### Minimum direct gaps for a set of crystals that contain boron

The table lists the minimum direct gaps of 12 crystals that contain boron, calculated with MS2 in GPAW. The geometries come from an earlier relaxation with r2SCAN. The mean atomic mass follows directly from the formula.

```
crystal           mean atomic mass (u)  minimum direct gap (eV)
BN (rock salt)                      12                      6.3
AlBN2 (R3m)                         16                      4.4
VBO4 (I-4)                          21                      3.2
AlGa2BN4 (Pm)                       29                      3.1
B2PN (P-4m2)                        17                      1.8
AlB2As3 (P3m1)                      46                      1.3
B2PN (Pmn2_1)                       17                      1.3
AlB2AsP2 (I-4m2)                    31                      1.2
AlIn2BN4 (Pm)                       40                      1.1
GaB2As3 (P3m1)                      53                      0.9
InBN2 (P-4m2)                       38                      0.9
Al2InBP4 (P3m1)                     38                      0.6
```

The minimum direct gap ranges from 0.6 eV for Al2InBP4 to 6.3 eV for BN. Where the mean atomic mass is higher, the minimum direct gap tends to be smaller. Compare AlGa2BN4 and B2PN (Pmn2_1): the mean atomic mass is 29 u against 17 u, so higher for AlGa2BN4, but the minimum direct gap of AlGa2BN4, 3.1 eV, is larger than the 1.3 eV of B2PN (Pmn2_1). A further exception concerns AlB2As3 and InBN2. Although the mean atomic mass of AlB2As3 is higher (46 u against 38 u), its minimum direct gap is larger (1.3 eV against 0.9 eV). Averaged over the 3 crystals that contain indium, the minimum direct gap is 0.9 eV, against 2.6 eV for the remainder.